The band gap, effective electron mass and volume per atom shown here were calculated for 14 crystals of space group P1 with SIESTA at the LDA level. As is usual for LDA, the calculated band gaps are likely smaller than measured ones.

```
crystal       band gap (eV)  electron mass (mₑ)  volume per atom (Å³)
Nb2SbAsO8             1.694                2.00                12.360
Sc2TaNbO8             2.692                1.40                10.418
SnPb2O4               1.821                1.04                16.673
Mg2Zn2Br3Cl5          3.869                0.36                22.194
ScAl6GaN8             3.953                0.32                10.773
Si2Ge3SnN8            2.206                0.29                11.205
Mg4SiGe2SnN8          2.697                0.27                11.892
YSc2InN4              0.628                0.27                12.113
AlGa6InO12            2.213                0.25                10.551
Ga6As3PN2             0.993                0.09                17.451
AlGaIn2As2P2          0.602                0.07                23.825
Al3Ga4As7             1.153                0.07                22.545
Ga4In4As3P5           0.554                0.05                23.369
AlGa2In2As5           0.421                0.03                24.478
```

Crystals with larger volumes per atom mostly have smaller band gaps. Mg2Zn2Br3Cl5 and Si2Ge3SnN8 go against this. Mg2Zn2Br3Cl5 has the larger volume per atom (22.194 Å³ against 11.205 Å³), yet its band gap, 3.869 eV, is larger than that of Si2Ge3SnN8, 2.206 eV. A further case is SnPb2O4 against YSc2InN4. Although SnPb2O4 has the larger volume per atom (16.673 Å³ versus 12.113 Å³), its band gap is larger, at 1.821 eV compared with 0.628 eV for YSc2InN4. The mean volume per atom is 20.671 Å³ among the 6 crystals that contain arsenic and 13.227 Å³ among the others.